# Crystals that contain sulfur, minimum direct gaps from calculation

For 11 crystals that contain sulfur, minimum direct gaps were computed at the r2SCAN+D3(BJ) level using GPAW and are summarized in the table. Mean atomic mass is determined by the formula and was not computed.

```
crystal    structure  mean atomic mass (u)  minimum direct gap (eV)
Al4Se3S           Cm                    47                     1.85
TiSnS4          P3m1                    49                     0.82
Ge3Se2S4         P-1                    56                     0.76
Ga4SeS3           Cm                    57                     1.84
GaInS2          P3m1                    62                     1.47
Mo4Se3S5          Cm                    65                     1.45
Na2Bi2SO3       Imm2                    68                     1.87
PtSn2S6         C2/m                    69                     1.74
BiSbS3            Cm                    85                     1.23
PtSnSe2S2       P3m1                    89                     1.39
HfPtSe2S2       P3m1                    99                     1.47
```

Na2Bi2SO3 has the largest minimum direct gap in the table (1.87 eV), and Ge3Se2S4 has the smallest minimum direct gap (0.76 eV). Minimum direct gap varies independently of mean atomic mass across the listed crystals, as far as the table shows. For Ge3Se2S4 and Ga4SeS3, mean atomic mass agrees closely (56 u against 57 u), but minimum direct gap does not (0.76 eV against 1.84 eV).